## Calculated minimum optical phonon frequency and lattice parameter a for crystals of space group I-42m that contain selenium

For 7 crystals of space group I-42m that contain selenium, the minimum optical phonon frequency and lattice parameter a given here come from SevenNet-0 calculations run in SevenNet.

| crystal | min. optical phonon at Γ (cm⁻¹) | a (Å) |
|---|---|---|
| Zn2InAgSe4 | 41 | 5.9646 |
| TiZnCu2Se4 | 35 | 5.6657 |
| ZrHf2TiSe8 | 32 | 6.4773 |
| ZrZnCu2Se4 | 29 | 5.7776 |
| Ag2HgGeSe4 | 17 | 5.9992 |
| ZrAl2PbSe6 | −124 | 6.7172 |
| CaZrAl2Se6 | −124 | 6.6784 |

Among these crystals, the largest lattice parameter a belongs to ZrAl2PbSe6 and the smallest lattice parameter a to TiZnCu2Se4. Where the minimum optical phonon frequency is higher, the lattice parameter a is mostly smaller. The tendency does not hold for Zn2InAgSe4 and TiZnCu2Se4. With a higher minimum optical phonon frequency (41 cm⁻¹ against 35 cm⁻¹), Zn2InAgSe4 still has a larger lattice parameter a (5.9646 Å against 5.6657 Å). Averaged over the 3 crystals that contain zinc, the lattice parameter a is 5.8026 Å, compared with 6.4680 Å for the rest. The table reports imaginary phonon frequencies as negative numbers. Any negative entry marks the structure as unstable in its current form.